# Mean nearest-neighbour distance and minimum optical phonon frequency for a set of crystals that contain oxygen

Set out below are the mean nearest-neighbour distance and minimum optical phonon frequency of 13 crystals that contain oxygen. Every value was calculated with SevenNet, using SevenNet-l3i5.

| crystal | structure | mean nearest-neighbour distance (Å) | min. optical phonon at Γ (cm⁻¹) |
|---|---|---|---|
| ZrHfSn2O6 | P4/mmm | 2.25 | -170.9 |
| Sr2NbRuO6 | I4/m | 2.14 | -34.1 |
| HfGeO4 | I4_1/a | 1.85 | 130.5 |
| Ca2VO4 | I4/mmm | 2.03 | 70.1 |
| Sr2LaTaO6 | Pmm2 | 2.11 | -31.0 |
| Ti3WO8 | Immm | 1.97 | -185.0 |
| ScPb2SbO6 | Fm-3m | 2.19 | -124.6 |
| SrCa2Zr3O9 | P4/mmm | 2.25 | -163.0 |
| GaBiO3 | R-3c | 2.08 | -134.2 |
| BaSrTa2O6 | Fm-3m | 2.22 | 68.6 |
| MgSc2O4 | I4/mmm | 1.90 | -211.9 |
| Mg4Sb2O | I4/mmm | 2.39 | 75.3 |
| HfTa3O8 | Cmmm | 2.17 | -196.2 |

No evident connection between the minimum optical phonon frequency and the mean nearest-neighbour distance emerges from these values. The minimum optical phonon frequency is highest for HfGeO4, with 130.5 cm⁻¹, and lowest for MgSc2O4, with -211.9 cm⁻¹.

As is customary, imaginary phonon frequencies appear in the table as negative numbers. Any such value indicates that the structure in question is not stable as it stands. Whether each of these crystals can be prepared is not something these calculations can establish, and a number of them exist only in theory.